**Table of minimum direct gaps for crystals of space group Immm that contain oxygen**

Calculations with PBE in Quantum ESPRESSO gave the minimum direct gaps shown below for 16 crystals of space group Immm that contain oxygen. Mean atomic mass is derived from the formula, not from the calculations.

\begin{tabular}{lrr}
\hline
crystal & mean atomic mass (u) & minimum direct gap (eV) \\
\hline
GeSn3O8 & 46.40 & 0.68 \\
La3Ge2N3O4 & 55.67 & 0.75 \\
ZnPb2O3 & 87.96 & 0.89 \\
HfGe3O8 & 43.70 & 1.39 \\
ZrTiGe2O8 & 34.36 & 1.39 \\
Ca2Zn3O5 & 35.63 & 1.43 \\
La3Si2N3O4 & 48.24 & 1.49 \\
TiGe3O8 & 32.81 & 1.63 \\
La3Sn2N3O4 & 63.35 & 1.66 \\
CsO & 74.45 & 1.77 \\
RbO & 50.73 & 1.88 \\
Hf2GeSnO8 & 56.36 & 1.89 \\
Hf2SnO6 & 63.52 & 2.02 \\
HfSi2SnO8 & 40.11 & 2.30 \\
Mg4ZnO5 & 24.26 & 3.40 \\
ZrHf2O6 & 60.47 & 3.56 \\
\hline
\end{tabular}

- The minimum direct gap is largest for ZrHf2O6, at 3.56 eV, and smallest for GeSn3O8, at 0.68 eV.
- In this table, the minimum direct gap and the mean atomic mass show no clear relation.
- Averaged over the 6 crystals that contain germanium, the minimum direct gap is 1.29 eV. Over the remaining crystals it is 2.04 eV.